### The mean nearest-neighbour distance, formation energy and density of crystals of space group Imm2

We calculated the mean nearest-neighbour distance, formation energy and density of 10 crystals of space group Imm2. The calculations used PET-MAD-S 1.6+D3(BJ) and were run in UPET.

| crystal | mean nearest-neighbour distance (Å) | formation energy (eV/atom) | density (g/cm³) |
|---|---|---|---|
| BaSrBi | 3.49 | −0.99 | 5.86 |
| Al4GaAs5 | 2.45 | −0.57 | 4.07 |
| Al4GaSb5 | 2.66 | −0.22 | 4.51 |
| AlGa2Sb2As | 2.56 | −0.29 | 5.07 |
| AlB7N8 | 1.47 | −1.15 | 2.28 |
| Al4GaP5 | 2.36 | −0.68 | 2.74 |
| Zn4CdSe4S | 2.41 | −0.86 | 5.26 |
| Zn3SeS2 | 2.34 | −0.99 | 4.64 |
| AlIn4Sb5 | 2.75 | −0.21 | 5.47 |
| Al2GaIn2Sb5 | 2.68 | −0.20 | 5.16 |

- The density ranges from 2.28 g/cm³ for AlB7N8 to 5.86 g/cm³ for BaSrBi.
- As a tendency, the density is higher in crystals whose mean nearest-neighbour distance is larger.
- Al4GaSb5 and Zn4CdSe4S break the tendency. With 2.66 Å, Al4GaSb5 has a larger mean nearest-neighbour distance than Zn4CdSe4S, which has 2.41 Å. Yet the density of Al4GaSb5, 4.51 g/cm³, is lower than that of Zn4CdSe4S, 5.26 g/cm³.